Formation energy, density and volume per atom across a set of crystals of four elements

Using VASP 6.6.1 with PBE, the formation energy, density and volume per atom were calculated for 20 crystals of four elements. The table below shows what came out. Unlike the other columns, the mean atomic mass needs no calculation of this kind. We can work it out from the formula alone.

| crystal | structure | formation energy (eV/atom) | density (g/cm³) | mean atomic mass (u) | volume per atom (Å³) |
|---|---|---|---|---|---|
| CaZrIr6Si4 | P6/mmm | −0.735 | 11.930 | 116.4 | 16.204 |
| Ti2TaNbMo4 | P2_1/m | −0.074 | 9.520 | 94.2 | 16.426 |
| Al4Co2NiPt | P4/mmm | −0.690 | 7.959 | 59.9 | 12.507 |
| LaLuY2O6 | Cm | −3.521 | 6.734 | 58.8 | 14.491 |
| CsLaBi2O7 | P4/mmm | −1.549 | 6.627 | 72.9 | 18.262 |
| BaPbSO2 | P4/mmm | −1.234 | 6.552 | 81.7 | 20.709 |
| BaCaSn2O6 | P4mm | −2.127 | 5.959 | 51.1 | 14.234 |
| Y3Sc2InN6 | Cm | −1.403 | 5.710 | 46.3 | 13.461 |
| CrSbPO | P4/nmm | −0.470 | 5.662 | 55.2 | 16.184 |
| YTi2AgO6 | I-42m | −2.674 | 5.631 | 38.9 | 11.457 |
| Cd3BiAs2P | P-6m2 | 0.067 | 5.501 | 103.9 | 31.352 |
| Ca2TaBiO6 | Pmm2 | −2.408 | 5.491 | 56.6 | 17.120 |
| Ca2LiOsO6 | Fm-3m | −1.952 | 5.364 | 37.3 | 11.557 |
| KLaTi2O6 | I-42m | −3.027 | 5.055 | 37.0 | 12.145 |
| Ti2NbMoSi8 | C222 | −0.529 | 4.981 | 42.4 | 14.147 |
| In2CuPS2 | I-4m2 | −0.387 | 4.596 | 64.7 | 23.381 |
| AlGa5Sb3P3 | P3m1 | −0.224 | 4.571 | 69.5 | 25.241 |
| CaNiBN | P4/nmm | −0.887 | 4.314 | 30.9 | 11.894 |
| NaLiNbSe2 | P3m1 | −0.689 | 4.186 | 56.2 | 22.274 |
| Ca2TiGeO6 | R3 | −2.675 | 4.024 | 29.7 | 12.243 |

Among these crystals, the volume per atom is largest for Cd3BiAs2P, where it reaches 31.352 Å³. It is smallest for YTi2AgO6, at 11.457 Å³. As a rule, crystals with a higher mean atomic mass also have a larger volume per atom, though the rule does not hold in every case.

One exception is given by CaZrIr6Si4 and In2CuPS2, with values of mean atomic mass of 116.4 u and 64.7 u and values of volume per atom of 16.204 Å³ and 23.381 Å³. Here the crystal with the higher mean atomic mass, CaZrIr6Si4, has the smaller volume per atom. Let us look at one more case that does not follow the pattern. For Ti2TaNbMo4 the mean atomic mass is 94.2 u and for NaLiNbSe2 it is 56.2 u, so Ti2TaNbMo4 has the higher mean atomic mass. Even so, its volume per atom of 16.426 Å³ is smaller than the value of 22.274 Å³ for NaLiNbSe2. It helps to compare groups. Among the 4 crystals that contain phosphorus, the volume per atom averages 24.040 Å³, whereas the remaining crystals average 14.946 Å³.